Results for crystals that contain tin: band gap and effective electron mass

Below are 9 crystals that contain tin with their band gap and effective electron mass. All values come from WC calculations run in GPAW. The crystal structures were relaxed beforehand with PBEsol.

| crystal | structure | band gap (eV) | electron mass (mₑ) |
|---|---|---|---|
| GeSnO4 | I-4m2 | 1.234 | 0.22 |
| GeSnS4 | I-4 | 2.016 | 0.35 |
| Zr2GeSnO8 | P2/m | 1.741 | 0.38 |
| Si7SnC8 | P3m1 | 0.722 | 0.39 |
| Hf3SnSe8 | P-4 | 1.237 | 0.57 |
| Ca2TiSnO6 | P4mm | 2.086 | 0.68 |
| CaSnPbCl6 | P312 | 2.872 | 0.79 |
| SiGeSn2O6 | R3 | 1.981 | 0.89 |
| Si4GeSnO12 | C222 | 3.630 | 1.96 |

Si4GeSnO12 has the largest band gap, at 3.630 eV. Si7SnC8 has the smallest, at 0.722 eV. Sorting by effective electron mass roughly sorts by band gap too: a larger effective electron mass mostly goes with a larger band gap. Hf3SnSe8 and GeSnS4 break the pattern. Hf3SnSe8 has the larger effective electron mass, 0.57 mₑ to 0.35 mₑ, but its band gap is smaller, 1.237 eV to 2.016 eV.